### Films with (0001) faces: calculated density of states near the Fermi level, mean nearest-neighbour distance and work function

Using PBE in GPAW, we calculate the density of states near the Fermi level, mean nearest-neighbour distance and work function for each of 10 films with (0001) faces. The table shows the values.

| crystal | crystal structure | film | DOS within 0.2 eV of the Fermi level (states/eV per atom) | mean nearest-neighbour distance (Å) | work function (eV) |
|---|---|---|---|---|---|
| In2Ag3(0001) | – | 12 Å, In at the surface | 0.3 | 2.92 | 3.82 |
| Al3Ni2(0001) | – | 12 Å, Ni at the surface | 0.6 | 2.48 | 4.59 |
| Co(0001) | P6_3/mmc | 6.1 Å | 1.2 | 2.45 | 4.97 |
| GePb(0001) | – | 12 Å, Ge at the surface | 0.4 | 3.11 | 4.57 |
| Rb(0001) | – | 8 Å, Rb at the surface | 0.8 | 4.67 | 2.28 |
| Pb(0001) | hcp | 11.9 Å | 0.5 | 3.44 | 3.77 |
| LiAg2(0001) | P-3m1 | 13.6 Å | 0.3 | 2.76 | 4.00 |
| Mg3Au(0001) | – | 8 Å, Mg at the surface | 0.4 | 2.78 | 3.30 |
| Na(0001) | – | 8 Å, Na at the surface | 0.8 | 3.61 | 2.66 |
| Ni(0001) | hcp | 6.1 Å | 2.1 | 2.47 | 5.11 |

Co(0001) gives the smallest mean nearest-neighbour distance we find in this table, 2.45 Å, while Rb(0001) gives the largest mean nearest-neighbour distance, 4.67 Å. In most cases, a larger work function goes with a smaller mean nearest-neighbour distance. GePb(0001) and Mg3Au(0001) go against this tendency. The work function of GePb(0001) is larger (4.57 eV against 3.30 eV), yet its mean nearest-neighbour distance is larger (3.11 Å against 2.78 Å).